In this section we compare 11 point defects in crystals that contain oxygen. With PBE in Quantum ESPRESSO 7.5, we calculate their gap between filled and empty levels and maximum atomic spin moment, which the table lists.

| crystal | crystal structure | defect | gap between filled and empty levels (eV) | max. spin moment of an atom (μB) |
|---|---|---|---|---|
| SrO | rock salt | Sr vacancy, cell of 31 atoms | 0.000 | 0.242 |
| Li2GeTeO6 | R3 | Te vacancy, cell of 39 atoms | 0.421 | 0.636 |
| Si3GeO8 | P2/m | 6.25% N | 0.637 | 0.564 |
| Li2HfWO6 | R3 | W-on-Li antisite (3-fold site), cell of 40 atoms | 0.000 | 0.272 |
| Si3SnO8 | C2/m | 4.17% N | 1.323 | 0.622 |
| HfGeO4 | Cmmm | 3.12% N | 0.742 | 0.524 |
| MnAs2O6 | P-31m | Mn interstitial, cell of 28 atoms | 0.000 | 4.018 |
| Ti3NiO6 | R3 | 16.7% N | 0.062 | 0.959 |
| LiAlO2 | P4_12_12 | 12.5% N | 0.846 | 0.555 |
| Al2O3 | R3m | 16.7% N, −2% biaxial strain in the (0001) plane | 0.000 | 0.702 |
| LuScSi2O7 | C2 | F-doped, cell of 33 atoms | 0.000 | 0.245 |

Sorting the crystals by gap between filled and empty levels does not bring the maximum atomic spin moment into any clear order.